We report the volume per atom and formation energy of 9 crystals that contain carbon. The values were obtained from PBEsol calculations in VASP.

| crystal | volume per atom (Å³) | formation energy (eV/atom) |
|---|---|---|
| SiCO4 (F-43m) | 13.38 | -1.773 |
| CrC2 (P6_222) | 6.96 | 1.078 |
| Zr2Ge2SnC (I-4m2) | 23.25 | 0.029 |
| Ta3CN2 (Ima2) | 11.48 | -1.021 |
| NbBC2 (P6_3mc) | 10.09 | 0.546 |
| GaB12C2 (R-3m) | 7.77 | 0.007 |
| Hf2CN4 (P-3m1) | 12.05 | -1.260 |
| MnCO3 (R-3c) | 10.00 | -1.465 |
| Hf3GeSnC3 (R3m) | 17.59 | 0.105 |

The volume per atom is largest for Zr2Ge2SnC and smallest for CrC2. The formation energy does not follow the volume per atom in any clear way here. The volume per atom is almost equal for NbBC2 (10.09 Å³) and MnCO3 (10.00 Å³), whereas the formation energy is 0.546 eV/atom and -1.465 eV/atom, respectively.